Data set on films that contain copper: surface energy and mean nearest-neighbour distance

This section reports the surface energy and mean nearest-neighbour distance of 8 films that contain copper. The values were calculated with LAMMPS 22 Jul 2025, using EAM.

| crystal | crystal structure | film | surface energy (J/m²) | mean nearest-neighbour distance (Å) |
|---|---|---|---|---|
| CoNi2Cu(110) | Pmm2 | 8.0 Å | 1.73 | 2.4852 |
| NiCu2Pt(010) | Cm | 6.6 Å | 2.36 | 2.5076 |
| NiCu(110) | P4/mmm | 3.5 Å | 2.78 | 2.5149 |
| NiCu5(010) | C2/m | 11.3 Å | 2.29 | 2.5269 |
| Al3Cu4(11-20) | R-3m | 6.7 Å | 1.21 | 2.5385 |
| TiCu2(001) | Cmcm | 8.7 Å | 1.56 | 2.5703 |
| Al3Cu(10-10) | P-3m1 | 7.3 Å | 0.94 | 2.5712 |
| Al5Cu(100) | Cmmm | 5.9 Å | 1.04 | 2.6326 |

- The lowest surface energy was calculated for Al3Cu(10-10), 0.94 J/m², whereas NiCu(110) reaches the highest surface energy in the set, 2.78 J/m².
- An inverse relation between mean nearest-neighbour distance and surface energy is observed: a larger mean nearest-neighbour distance mostly goes with a lower surface energy.
- A counterexample is NiCu(110), whose mean nearest-neighbour distance (2.5149 Å) is larger than that of CoNi2Cu(110) (2.4852 Å) but whose surface energy (2.78 J/m²) is higher than the value for CoNi2Cu(110) (1.73 J/m²).
- Separating the 4 crystals that contain nickel from the others gives mean surface energies of 2.29 J/m² and 1.19 J/m², respectively.